# Crystals that contain titanium and their calculated minimum direct gaps

Calculations with GLLB-SC in GPAW supply the minimum direct gaps of the 11 crystals that contain titanium shown below. The crystal structures had previously been relaxed with PBE, and these calculations were made on the relaxed structures. The values of mean atomic mass are taken from the formula of each crystal and were not calculated.

| crystal | structure | mean atomic mass (u) | minimum direct gap (eV) |
|---|---|---|---|
| Sr2TiSnO6 | I4/m | 44 | 5.008 |
| MgTi2ZnO6 | R3 | 28 | 5.468 |
| CaTiO3 | P4mm | 27 | 4.981 |
| BaTiO3 | P4mm | 47 | 4.177 |
| Ba2HfTiO6 | Pmm2 | 60 | 4.752 |
| TiTl2As2S6 | P-3 | 73 | 1.867 |
| SrTiO3 | P4mm | 37 | 4.340 |
| Ba2HfTiO6 | P4mm | 60 | 4.693 |
| TiSnPb2O6 | Pmm2 | 68 | 3.488 |
| TiO2 | R32 | 27 | 6.160 |
| Ti2SnO6 | C222 | 34 | 6.136 |

The minimum direct gap ranges from 1.867 eV for TiTl2As2S6 to 6.160 eV for TiO2. The minimum direct gap generally decreases as the mean atomic mass increases. Where the mean atomic mass is higher, the minimum direct gap is for the most part smaller. The tendency does not hold for Ti2SnO6 and CaTiO3. With a mean atomic mass of 34 u, Ti2SnO6 lies above CaTiO3 at 27 u, yet the minimum direct gap of Ti2SnO6 is larger, with 6.136 eV against 4.981 eV. A steady decline in the minimum direct gap is seen as one element moves down its group: CaTiO3 4.981 eV, SrTiO3 4.340 eV, BaTiO3 4.177 eV.